The density of states near the Fermi level and layer spacing of 13 sheets that contain sulfur are collected here. Each value is the result of a calculation with PBE+D3(BJ) in the unnamed code.

```
crystal                       form  DOS within 0.2 eV of the Fermi level (states/eV per atom)  layer spacing (Å)
Hf2Te3S3                  3 layers                                                      0.186             9.5632
TaVS5                     2 layers                                                      0.261             8.4233
HfTeS                     2 layers                                                      0.221             6.2663
NbW2Se2S4                 2 layers                                                      0.401             6.0655
NbWS4                     4 layers                                                      0.475             5.9067
ZnSiCS                    2 layers                                                      0.228             5.9014
TaSn2Se3S3                2 layers                                                      0.211             5.8972
GeSeS                     2 layers                                                      0.127             5.8759
TiSeS                     5 layers                                                      0.246             5.7594
NbSnS4                    3 layers                                                      0.439             5.6239
MnS2        turned 180°, S over Mn                                                      0.355             5.6147
NbSbS4                    2 layers                                                      0.180             5.5902
Cu2TeS                    4 layers                                                      0.617             5.4415
```

The layer spacing is largest for Hf2Te3S3, at 9.5632 Å, and smallest for Cu2TeS, at 5.4415 Å. Knowing the density of states near the Fermi level of a crystal here says little about its layer spacing.